We run PBEsol calculations in Quantum ESPRESSO on 11 crystals that contain gallium and collect their band gaps in the table below. We take the crystal structures as relaxed beforehand with PBE, and compute everything here on top of them. One column is not a calculated result: the mean atomic mass, which we read off the formula.

```
crystal,mean atomic mass (u),band gap (eV)
LaYGa2O6 (P4/mmm),46.33,2.9
Al2GaN3 (P3m1),27.62,2.8
AlGa3O6 (Cm),33.21,2.4
AlGaCdS4 (P2),48.19,2.3
GaAlP2 (P-4m2),39.66,1.5
GaP (zinc blende),50.35,1.5
GaAuO3 (C2/c),62.94,1.3
Ga3In4BN8 (Pm),49.46,0.3
Al2GaInSb4 (P-4m2),90.69,0.2
AlGaSbN (R3m),58.12,0.0
AlGa3 (I4/mmm),59.04,0.0
```

We get a mean band gap of 2.2 eV for the 3 crystals that contain oxygen and 1.1 eV for all the others. If we compare any two crystals, the one with the larger band gap most often has the lower mean atomic mass. LaYGa2O6 breaks this: its band gap is 2.9 eV against 2.4 eV for AlGa3O6, so it has the larger band gap, yet its mean atomic mass of 46.33 u is higher than the 33.21 u of AlGa3O6. GaAuO3 and AlGaSbN break the pattern too: GaAuO3 has the larger band gap (1.3 eV against 0.0 eV), yet its mean atomic mass is higher, 62.94 u against 58.12 u.